Collected here are the electron affinity, band gap and mean nearest-neighbour distance of 9 films with (010) faces. None of the values is taken from experiment, since each was obtained in a PBEsol calculation with the unnamed plane-wave code.

| crystal | crystal structure | film | electron affinity (eV) | band gap (eV) | mean nearest-neighbour distance (Å) |
|---|---|---|---|---|---|
| AlAuAsBr(010) | Cc | 18.2 Å | 3.59 | 1.641 | 2.434 |
| Ga3InSbAs3(010) | Cm | 8.3 Å | 3.99 | 0.908 | 2.490 |
| SrSO3(010) | P2_1/m | 13.1 Å | 2.02 | 3.839 | 1.739 |
| HfO2(010) | Pnma | 4.9 Å | 2.99 | 4.519 | 2.005 |
| AlIn4Sb5(010) | Cm | 4.6 Å | 3.76 | 1.121 | 2.725 |
| Ag2SiTe3(010) | Cmc2_1 | 3.8 Å | 3.90 | 1.162 | 2.522 |
| GaInN2(010) | Cm | 8.4 Å | 4.74 | 0.794 | 1.961 |
| MgZnO2(010) | Pmc2_1 | 11.2 Å | 3.44 | 1.735 | 1.930 |
| Pb2Bi2Te5(010) | Cm | 9.5 Å | 4.53 | 0.260 | 3.022 |

On the whole, the band gap is smaller where the electron affinity is larger, even if not every pair of crystals follows this pattern. Not all crystals follow the trend, as HfO2(010) and SrSO3(010) show. The electron affinity is larger for HfO2(010) (2.99 eV versus 2.02 eV), but the band gap of HfO2(010), 4.519 eV, is larger than that of SrSO3(010), 3.839 eV.